### Density and volume per atom of crystals of two elements

For 11 crystals of two elements, the table gives the density and volume per atom as LDA calculations in VASP 6.6.1 yield them. The formula alone determines the mean atomic mass, so this column is not a calculated result.

| crystal | structure | density (g/cm³) | volume per atom (Å³) | mean atomic mass (u) |
|---|---|---|---|---|
| LaBi | zinc blende | 6.12 | 47.2 | 173.94 |
| YHg2 | P6/mmm | 12.11 | 22.4 | 163.36 |
| PbI2 | CdI2 type | 6.51 | 39.2 | 153.67 |
| YAu | CsCl type | 10.92 | 21.7 | 142.94 |
| PbO | P6_3/mmc | 9.37 | 19.8 | 111.60 |
| RuAs2 | Pnnm | 8.52 | 16.3 | 83.64 |
| Sr3Ca | Cu3Au type | 2.75 | 45.8 | 75.73 |
| Ti3Sn | P6_3/mmc | 6.47 | 16.8 | 65.58 |
| Al3Cu2 | P-3m1 | 4.90 | 14.1 | 41.61 |
| Al2Cu | I4/mmm | 4.27 | 15.2 | 39.17 |
| Al3Cu | Cu3Au type | 4.18 | 14.4 | 36.12 |

Crystals with a higher density tend to have a higher mean atomic mass as well. One exception involves PbO and LaBi. Although PbO has the higher density, with 9.37 g/cm³ against 6.12 g/cm³, its mean atomic mass of 111.60 u is lower than that of LaBi, 173.94 u. LaBi has heavier atoms than PbO and is still the less dense crystal. Each atom occupies 47.2 Å³ on average, compared with 19.8 Å³, and this accounts for the difference. YHg2 has the highest density in the table, 12.11 g/cm³, and Sr3Ca the lowest, 2.75 g/cm³.